### Calculated formation energy, density and mean nearest-neighbour distance of crystals that contain selenium

Listed below are 17 crystals that contain selenium. For each, the formation energy, density and mean nearest-neighbour distance were calculated with PET-OMat-S, using UPET.

| crystal | formation energy (eV/atom) | density (g/cm³) | mean nearest-neighbour distance (Å) |
|---|---|---|---|
| Mg6Te5Se (C2/m) | -0.8730 | 4.64 | 2.88 |
| Al4SeS3 (Pm) | -0.7798 | 2.40 | 2.34 |
| Zn5Se2S3 (C2) | -0.7705 | 4.49 | 2.38 |
| NaBiSe2 (Fd-3m) | -0.7276 | 5.88 | 3.00 |
| Zn5Se4S (R3m) | -0.7257 | 4.89 | 2.44 |
| Zn2CdHgSe4 (P3m1) | -0.5303 | 5.86 | 2.54 |
| Zn4Cd4Te5Se3 (Pm) | -0.5233 | 5.42 | 2.62 |
| TaCu3Se4 (P-43m) | -0.5182 | 6.12 | 2.46 |
| TaSe4 (P4/mcc) | -0.5165 | 7.22 | 2.63 |
| Cd3CoSeS3 (Amm2) | -0.4388 | 4.77 | 2.46 |
| Pb4TeSeS2 (P3m1) | -0.4083 | 6.06 | 2.89 |
| CrAgSe2 (R3m) | -0.3586 | 6.12 | 2.55 |
| Sn4Se7S (R3m) | -0.3481 | 5.36 | 2.71 |
| Pd6TeSe5 (R32) | -0.2748 | 8.32 | 2.65 |
| TlCu2Se2 (I4/mmm) | -0.2502 | 7.55 | 2.66 |
| Cd2BiAsSe6 (P31m) | -0.1790 | 6.01 | 2.67 |
| In2SeN (R-3m) | 0.0752 | 7.16 | 2.57 |

The density ranges from 2.40 g/cm³ for Al4SeS3 to 8.32 g/cm³ for Pd6TeSe5. In most cases, the crystal with the higher density also has the higher formation energy. Some pairs break this pattern. NaBiSe2 and Cd3CoSeS3 go against this tendency. NaBiSe2 has the higher density of the two (5.88 g/cm³ against 4.77 g/cm³). Yet its formation energy is lower (-0.7276 eV/atom against -0.4388 eV/atom). TaSe4 and In2SeN have nearly the same density, at 7.22 g/cm³ and 7.16 g/cm³. Their values of the formation energy differ clearly, at -0.5165 eV/atom and 0.0752 eV/atom. Some crystals in this list exist only on paper. The calculations do not show whether they can be made.